# Crystals of three elements: calculated mean nearest-neighbour distance and minimum direct gap

The following table contains calculated values of the mean nearest-neighbour distance and minimum direct gap for 17 crystals of three elements. The calculations were performed in VASP 6.6.1 with PBEsol. The mean atomic mass is not a calculated result. It follows directly from the chemical formula.

| crystal | mean nearest-neighbour distance (Å) | mean atomic mass (u) | minimum direct gap (eV) |
|---|---|---|---|
| TiSi2O6 (C222) | 1.6430 | 22.2 | 4.3 |
| Al2GaN3 (P4/nmm) | 2.0202 | 27.6 | 2.4 |
| LiBeAs (P4/nmm) | 2.4248 | 30.3 | 1.3 |
| CaGe6N8 (Imm2) | 1.8655 | 39.2 | 3.2 |
| LiLuF4 (I4_1/a) | 1.9407 | 43.0 | 7.2 |
| Si2PbN4 (Cc) | 1.7807 | 45.6 | 1.1 |
| Mg4PbS5 (I4/mmm) | 2.5653 | 46.5 | 0.6 |
| WMoO6 (Cmcm) | 1.8154 | 47.0 | 0.3 |
| Al5InAs6 (P31m) | 2.4692 | 58.3 | 1.5 |
| BaZnO2 (R-3m) | 1.9805 | 58.7 | 3.1 |
| CuSbS2 (R3m) | 2.3415 | 62.4 | 1.2 |
| Ga3As2P (Pmn2_1) | 2.3977 | 65.0 | 0.8 |
| CsLaO2 (P6_3/mmc) | 2.6136 | 76.0 | 2.9 |
| Al3GaSb4 (R3m) | 2.6619 | 79.7 | 0.6 |
| Mg3Zn5Te8 (Pm) | 2.6577 | 88.8 | 1.5 |
| YPdSb (half-Heusler) | 2.8193 | 105.7 | 1.1 |
| TaAlPt (half-Heusler) | 2.6026 | 134.3 | 0.6 |

The mean nearest-neighbour distance ranges from 1.6430 Å for TiSi2O6 to 2.8193 Å for YPdSb. In general, crystals with a higher mean atomic mass also have a larger mean nearest-neighbour distance, although the relation is not strict.

This does not hold for WMoO6 and LiBeAs. The mean atomic mass is 47.0 u for WMoO6 and 30.3 u for LiBeAs, whereas the mean nearest-neighbour distance is 1.8154 Å for WMoO6 and 2.4248 Å for LiBeAs, so that the mean nearest-neighbour distance of WMoO6 is smaller. Despite closely similar values of mean atomic mass (46.5 u for Mg4PbS5, 47.0 u for WMoO6), the mean nearest-neighbour distance is 2.5653 Å for Mg4PbS5 and 1.8154 Å for WMoO6.